**Calculated density of states near the Fermi level, surface energy and band gap for films that contain lead**

Below you find the density of states near the Fermi level, surface energy and band gap for 15 films that contain lead. The numbers are calculated values. We used PBEsol in Quantum ESPRESSO 7.5.

```json
[
  {"crystal": "Zr4AlPb(11-20)", "crystal structure": "P-6m2", "film": "10.0 Å", "DOS within 0.2 eV of the Fermi level (states/eV per atom)": 0.953, "surface energy (J/m²)": 1.53, "band gap (eV)": 0.0},
  {"crystal": "Fe2RuPb(110)", "crystal structure": "Heusler", "film": "6.5 Å", "DOS within 0.2 eV of the Fermi level (states/eV per atom)": 1.104, "surface energy (J/m²)": 1.10, "band gap (eV)": 0.0},
  {"crystal": "ZnPdRuPb(110)", "crystal structure": "P4mm", "film": "9.1 Å", "DOS within 0.2 eV of the Fermi level (states/eV per atom)": 0.573, "surface energy (J/m²)": 1.01, "band gap (eV)": 0.0},
  {"crystal": "YGaPb(10-10)", "crystal structure": "P-62m", "film": "19.9 Å", "DOS within 0.2 eV of the Fermi level (states/eV per atom)": 0.590, "surface energy (J/m²)": 0.85, "band gap (eV)": 0.0},
  {"crystal": "CdPtPb(110)", "crystal structure": "half-Heusler", "film": "4.6 Å", "DOS within 0.2 eV of the Fermi level (states/eV per atom)": 0.840, "surface energy (J/m²)": 0.81, "band gap (eV)": 0.0},
  {"crystal": "Li2AgPb(110)", "crystal structure": "F-43m", "film": "7.0 Å", "DOS within 0.2 eV of the Fermi level (states/eV per atom)": 0.438, "surface energy (J/m²)": 0.74, "band gap (eV)": 0.0},
  {"crystal": "PtPb4(100)", "crystal structure": "P4/nbm", "film": "13.4 Å", "DOS within 0.2 eV of the Fermi level (states/eV per atom)": 0.550, "surface energy (J/m²)": 0.67, "band gap (eV)": 0.0},
  {"crystal": "PdPb2(101)", "crystal structure": "I4/mcm", "film": "4.4 Å", "DOS within 0.2 eV of the Fermi level (states/eV per atom)": 0.468, "surface energy (J/m²)": 0.65, "band gap (eV)": 0.0},
  {"crystal": "WPb2(0001)", "crystal structure": "P6_222", "film": "10.1 Å", "DOS within 0.2 eV of the Fermi level (states/eV per atom)": 0.850, "surface energy (J/m²)": 0.63, "band gap (eV)": 0.0},
  {"crystal": "CrPbO4(010)", "crystal structure": "Cmmm", "film": "10.1 Å", "DOS within 0.2 eV of the Fermi level (states/eV per atom)": 0.477, "surface energy (J/m²)": 0.56, "band gap (eV)": 0.0},
  {"crystal": "InPb(010)", "crystal structure": "C2/m", "film": "3.4 Å", "DOS within 0.2 eV of the Fermi level (states/eV per atom)": 0.604, "surface energy (J/m²)": 0.51, "band gap (eV)": 0.0},
  {"crystal": "RuPbO4(100)", "crystal structure": "P-42_1m", "film": "7.1 Å", "DOS within 0.2 eV of the Fermi level (states/eV per atom)": 0.409, "surface energy (J/m²)": 0.48, "band gap (eV)": 0.0},
  {"crystal": "BaPb3(0001)", "crystal structure": "R-3m", "film": "14.3 Å", "DOS within 0.2 eV of the Fermi level (states/eV per atom)": 0.458, "surface energy (J/m²)": 0.44, "band gap (eV)": 0.0},
  {"crystal": "SnPb(100)", "crystal structure": "Pmma", "film": "7.1 Å", "DOS within 0.2 eV of the Fermi level (states/eV per atom)": 0.459, "surface energy (J/m²)": 0.43, "band gap (eV)": 0.0},
  {"crystal": "GePb2C(11-20)", "crystal structure": "R3m", "film": "6.1 Å", "DOS within 0.2 eV of the Fermi level (states/eV per atom)": 0.326, "surface energy (J/m²)": -0.14, "band gap (eV)": 0.0}
]
```

The surface energy spans a range from -0.14 J/m² for GePb2C(11-20) to 1.53 J/m² for Zr4AlPb(11-20). Compare the surface energy with the density of states near the Fermi level. On the whole, a higher surface energy comes with a higher density of states near the Fermi level. Compare Li2AgPb(110) with InPb(010). The surface energy is 0.74 J/m² for Li2AgPb(110) and 0.51 J/m² for InPb(010). By the tendency, you would expect the opposite of what we find: the density of states near the Fermi level of Li2AgPb(110) is lower, 0.438 states/eV per atom against 0.604 states/eV per atom.